For 16 crystals of four elements, the table gives the mean nearest-neighbour distance and formation energy. These values come from calculations with PBEsol, carried out in GPAW.

```json
[
  {"crystal": "Ba2Ag2TeC", "structure": "P-6m2", "mean nearest-neighbour distance (Å)": 2.782, "formation energy (eV/atom)": 0.004},
  {"crystal": "Cu2Pt2Te3S", "structure": "I4/mmm", "mean nearest-neighbour distance (Å)": 2.589, "formation energy (eV/atom)": -0.044},
  {"crystal": "Li4ZnRh2Pb", "structure": "R3m", "mean nearest-neighbour distance (Å)": 2.562, "formation energy (eV/atom)": -0.270},
  {"crystal": "ZrNb3Si2Ge2", "structure": "Pmm2", "mean nearest-neighbour distance (Å)": 2.632, "formation energy (eV/atom)": -0.410},
  {"crystal": "Li2AuAsS4", "structure": "P-42m", "mean nearest-neighbour distance (Å)": 2.298, "formation energy (eV/atom)": -0.498},
  {"crystal": "GaTlSeS", "structure": "Fmmm", "mean nearest-neighbour distance (Å)": 2.563, "formation energy (eV/atom)": -0.564},
  {"crystal": "Zr6SiSnB", "structure": "P-6", "mean nearest-neighbour distance (Å)": 2.690, "formation energy (eV/atom)": -0.608},
  {"crystal": "ZnCdSeS", "structure": "I2_12_12_1", "mean nearest-neighbour distance (Å)": 2.412, "formation energy (eV/atom)": -0.659},
  {"crystal": "K2CuSbCl6", "structure": "Fm-3m", "mean nearest-neighbour distance (Å)": 2.685, "formation energy (eV/atom)": -1.263},
  {"crystal": "K2PdBr3Cl", "structure": "Amm2", "mean nearest-neighbour distance (Å)": 2.619, "formation energy (eV/atom)": -1.326},
  {"crystal": "BaSrPb2O6", "structure": "P4/mmm", "mean nearest-neighbour distance (Å)": 2.293, "formation energy (eV/atom)": -1.723},
  {"crystal": "GaInTl2F6", "structure": "Fm-3m", "mean nearest-neighbour distance (Å)": 2.232, "formation energy (eV/atom)": -2.049},
  {"crystal": "ZrTiGe2O8", "structure": "P2/m", "mean nearest-neighbour distance (Å)": 1.932, "formation energy (eV/atom)": -2.472},
  {"crystal": "HfSi2GeO8", "structure": "Pmmm", "mean nearest-neighbour distance (Å)": 1.854, "formation energy (eV/atom)": -2.485},
  {"crystal": "CaTi2PbO6", "structure": "P4mm", "mean nearest-neighbour distance (Å)": 1.994, "formation energy (eV/atom)": -2.767},
  {"crystal": "Sr2HfSnO6", "structure": "I4/m", "mean nearest-neighbour distance (Å)": 2.164, "formation energy (eV/atom)": -2.880}
]
```

The formation energy and the mean nearest-neighbour distance tend to move together. A higher formation energy usually comes with a larger mean nearest-neighbour distance, but not in every case. Li4ZnRh2Pb does not fit this tendency: its formation energy is higher than that of K2CuSbCl6 (-0.270 eV/atom against -1.263 eV/atom), yet its mean nearest-neighbour distance is smaller (2.562 Å against 2.685 Å). The mean nearest-neighbour distance spans from 1.854 Å for HfSi2GeO8 up to 2.782 Å for Ba2Ag2TeC.